## Calculated minimum direct gap and ionisation energy of films with (100) faces

The table below gives the minimum direct gap and ionisation energy of 15 films with (100) faces. All values were calculated with HSE06@PBE in GPAW. The calculations used structures that had first been relaxed with PBEsol.

| crystal | crystal structure | film | minimum direct gap (eV) | ionisation energy (eV) |
|---|---|---|---|---|
| SnPb3Te2Se2(100) | C2/m | 14.4 Å | 0.6 | 4.13 |
| Te8Se(100) | C2 | 11.1 Å | 1.0 | 4.98 |
| Al5As4P(100) | I-4 | 17.8 Å | 1.1 | 4.98 |
| Al2GaAs3(100) | I-4m2 | 6.0 Å | 1.3 | 5.63 |
| CdPbSe2(100) | Pmn2_1 | 6.1 Å | 1.3 | 5.31 |
| HfSnS4(100) | P2_1 | 12.4 Å | 1.4 | 7.02 |
| In2SeS(100) | Pmn2_1 | 4.0 Å | 2.0 | 5.83 |
| Ga3As2P(100) | I-4m2 | 4.0 Å | 2.3 | 5.63 |
| AlGa2AsP2(100) | I-4m2 | 7.8 Å | 2.4 | 5.71 |
| GaIn2P3(100) | Imm2 | 4.0 Å | 2.6 | 5.85 |
| NbNO(100) | I4_1md | 3.9 Å | 3.4 | 7.52 |
| MgZnO2(100) | Pmn2_1 | 4.9 Å | 4.0 | 7.13 |
| PbBrF(100) | P4/nmm | 8.3 Å | 4.3 | 7.13 |
| PbClF(100) | P4/nmm | 8.1 Å | 4.9 | 7.49 |
| SiO2(100) | I4_1/amd | 3.5 Å | 7.2 | 9.47 |

Of the crystals in the table, SiO2(100) has the highest ionisation energy (9.47 eV) and SnPb3Te2Se2(100) the lowest (4.13 eV). There is a tendency for the ionisation energy to be higher when the minimum direct gap is larger. The tendency does not hold for AlGa2AsP2(100) and HfSnS4(100). With 2.4 eV against 1.4 eV, AlGa2AsP2(100) has the larger minimum direct gap, but with 5.71 eV against 7.02 eV, its ionisation energy is lower. Another such case is PbBrF(100) compared with NbNO(100). The minimum direct gap of PbBrF(100), 4.3 eV, is larger than the 3.4 eV found for NbNO(100), yet the ionisation energy of PbBrF(100) (7.13 eV) is lower than that of NbNO(100) (7.52 eV). If we separate the 3 crystals that contain oxygen from the rest, their mean ionisation energy is 8.04 eV, against 5.81 eV for the rest.